# Table of minimum direct gaps for crystals that contain oxygen

We calculated the minimum direct gaps of 9 crystals that contain oxygen. The method was TPSS. The program was Quantum ESPRESSO. The results are collected in the table below. Before these calculations, the structures were relaxed. The method used for that step was r2SCAN. Note the mean atomic mass in the table. It depends only on the formula and is not a calculation result.

```
crystal,minimum direct gap (eV),mean atomic mass (u)
ZrSi2O6 (C2),5.89,27.0
Mg3Zn5O8 (Pm),1.74,33.0
BaZrAl2O6 (R32),3.28,37.9
Sr3ZrTi2O9 (Cmmm),2.68,39.6
Sr2ZrO4 (I4/mmm),3.54,47.2
Ba3ZrTi2O9 (Cmm2),2.62,49.5
LaZrNO2 (Pmma),1.38,55.2
WO3 (P4/nmm),0.70,58.0
WO3 (Cmcm),1.58,58.0
```

A pattern appears when we sort by minimum direct gap. As the minimum direct gap becomes larger, the mean atomic mass mostly becomes lower. Some crystals may break the pattern. The trend has exceptions, and Sr2ZrO4 and Mg3Zn5O8 are one example. Sr2ZrO4 has a larger minimum direct gap than Mg3Zn5O8 (3.54 eV versus 1.74 eV). Still, the mean atomic mass of Sr2ZrO4 is higher (47.2 u versus 33.0 u). The table contains 6 crystals that contain zirconium. For these, the mean minimum direct gap comes to 3.23 eV. For all others it comes to 1.34 eV.